Calculated longitudinal speed of sound, Debye temperature and shear modulus of crystals that contain bromine

For 9 crystals that contain bromine, the longitudinal speed of sound, Debye temperature and shear modulus were computed with PBEsol using VASP 6.6.1, and the results are collected in the following table.

| crystal | longitudinal speed of sound (km/s) | elastic Debye temperature (K) | shear modulus (GPa) |
|---|---|---|---|
| Cs2PdBr3Cl (Amm2) | 2.153 | 120.5 | 6.0 |
| K2PtI2Br2 (Cmmm) | 2.048 | 115.9 | 6.0 |
| Cs2BrCl (P-3m1) | 2.459 | 123.4 | 6.2 |
| K4I3Br (Pm-3m) | 2.630 | 138.7 | 6.5 |
| RbInBr4 (P2_1/c) | 2.445 | 129.7 | 6.7 |
| CuAgBr2 (P-4m2) | 3.112 | 128.1 | 6.7 |
| Cs2AgBiBr6 (Fm-3m) | 2.806 | 141.0 | 9.6 |
| MgSn2Br6 (P-31m) | 3.263 | 166.8 | 10.8 |
| Li4I3Br (Pm-3m) | 3.266 | 219.7 | 15.5 |

- The lowest longitudinal speed of sound was calculated for K2PtI2Br2, 2.048 km/s, whereas Li4I3Br reaches the highest longitudinal speed of sound in the set, 3.266 km/s.
- In general, the longitudinal speed of sound is higher where the shear modulus is higher.
- A counterexample is RbInBr4, whose shear modulus (6.7 GPa) is higher than that of K4I3Br (6.5 GPa) but whose longitudinal speed of sound (2.445 km/s) is lower than the value for K4I3Br (2.630 km/s).